All 12 crystals that contain oxygen in the table were run with HSE06 in the unnamed code, and the columns give volume per atom, band gap and maximum zone-centre phonon frequency without LO shift.

| crystal | volume per atom (Å³) | band gap (eV) | max. phonon at Γ, no LO shift (cm⁻¹) |
|---|---|---|---|
| MgO2 (Pa-3) | 9.41 | 6.56 | 982 |
| ZrVO4 (Pc) | 10.63 | 2.53 | 783 |
| MgMoO4 (I4_1/a) | 10.98 | 3.91 | 909 |
| ScWO4 (Cmmm) | 11.50 | 0.00 | 867 |
| Sc2TaNbO8 (P2) | 11.59 | 5.37 | 839 |
| CdO2 (Pa-3) | 12.53 | 3.06 | 950 |
| Ti3SbO2 (P-3m1) | 12.64 | 0.00 | 454 |
| Cu2O (Pn-3m) | 13.08 | 1.96 | 627 |
| WO3 (ReO3 type) | 13.53 | 1.73 | 573 |
| YInCO (P6_3mc) | 15.54 | 1.99 | 587 |
| SiGePb6O2 (P4/mmm) | 24.38 | 0.00 | 361 |
| La3YO (Pm-3m) | 28.06 | 0.00 | 262 |

Crystals with a larger volume per atom mostly have a lower maximum zone-centre phonon frequency without LO shift, though not in every case. Against the tendency, CdO2 and ZrVO4 stand the other way round in maximum zone-centre phonon frequency without LO shift: CdO2 has the larger volume per atom (12.53 Å³ vs. 10.63 Å³), but a maximum zone-centre phonon frequency without LO shift of 950 cm⁻¹, which is higher than 783 cm⁻¹. Of all entries, MgO2 shows the highest maximum zone-centre phonon frequency without LO shift, 982 cm⁻¹, and La3YO the lowest, 262 cm⁻¹.